Here are the formation energy, mean nearest-neighbour distance and density I calculated for 10 crystals that contain niobium, using r2SCAN as implemented in VASP 6.6.1.

```
crystal                formation energy (eV/atom)  mean nearest-neighbour distance (Å)  density (g/cm³)
KLiNb2O6 (R3)                             -2.7866                                1.977            4.347
Lu2ScNbO7 (Cm)                            -3.5712                                1.962            5.917
Ba3SrNb2Al2O12 (I4mm)                     -3.2382                                2.119            6.109
TaNb3Ga4O16 (C2)                          -2.6390                                1.922            6.463
Ti4NbW2MoSi8 (Amm2)                       -0.3275                                2.583            6.821
NbBiO4 (P-4m2)                            -2.0088                                2.140            8.080
Nb2CrCo3 (P6_3/mmc)                       -0.0060                                2.486            9.061
Ti2TaNbCu2Ru2 (Pmm2)                      -0.2724                                2.646            9.725
TaNbVN3 (P-6m2)                           -1.3197                                2.162           10.013
Ta3NbC4 (Pmmm)                            -0.7159                                2.225           12.697
```

The formation energy follows the mean nearest-neighbour distance fairly well, in the sense that crystals whose mean nearest-neighbour distance is larger mostly have a higher formation energy too. Ba3SrNb2Al2O12 and TaNb3Ga4O16 go against the trend. With a mean nearest-neighbour distance of 2.119 Å, Ba3SrNb2Al2O12 lies above TaNb3Ga4O16 at 1.922 Å, while its formation energy is lower, at -3.2382 eV/atom against -2.6390 eV/atom. No crystal in the table has a mean nearest-neighbour distance above that of Ti2TaNbCu2Ru2, which is 2.646 Å, or below that of TaNb3Ga4O16, which is 1.922 Å.